### Results for arsenic-doped crystals that contain oxygen: gap between filled and empty levels and maximum atomic spin moment

In the table below are the gap between filled and empty levels and maximum atomic spin moment of 15 arsenic-doped crystals that contain oxygen. These values were not taken from elsewhere but calculated by us with PBE in VASP.

| crystal | crystal structure | defect | gap between filled and empty levels (eV) | max. spin moment of an atom (μB) |
|---|---|---|---|---|
| NaLaSeO | R3m | As-doped, cell of 52 atoms | 0.00 | 0.28 |
| Ba2ZrPbO6 | P4/mmm | As-doped, cell of 40 atoms | 0.00 | 0.33 |
| Li8S3O | Pm-3m | As-doped, cell of 48 atoms | 0.00 | 0.29 |
| SiO2 | P6_322 | As-doped, cell of 36 atoms | 0.00 | 0.39 |
| La2SeO2 | P-3m1 | As-doped, cell of 30 atoms | 0.00 | 0.29 |
| La2O3 | P-3m1 | As-doped, cell of 30 atoms | 0.00 | 0.31 |
| Y2O3 | P-3m1 | As-doped, +1% biaxial strain in the (0001) plane, cell of 30 atoms | 0.00 | 0.33 |
| ZnCdO2 | R3m | As-doped, cell of 28 atoms | 0.00 | 0.29 |
| SiGe3O8 | Cmmm | As-doped, cell of 24 atoms | 0.40 | 0.34 |
| HfSiO4 | I4_1/amd | As-doped, cell of 36 atoms | 0.52 | 0.36 |
| LaYGeO5 | Pc | As-doped, cell of 32 atoms | 0.55 | 0.32 |
| Hf2TiSnO8 | P2 | As-doped, cell of 48 atoms | 0.61 | 0.28 |
| Li2TaNbO6 | R3 | As-doped, cell of 40 atoms | 0.61 | 0.28 |
| ZrTi3O8 | C222 | As-doped, cell of 36 atoms | 0.63 | 0.33 |
| SnP2O7 | P-1 | As-doped, cell of 40 atoms | 1.22 | 0.42 |

For the rest of the table the mean maximum atomic spin moment is 0.31 μB, whereas for the 3 crystals that contain silicon it is 0.36 μB. Knowing the maximum atomic spin moment of a crystal in this table tells us little about its gap between filled and empty levels.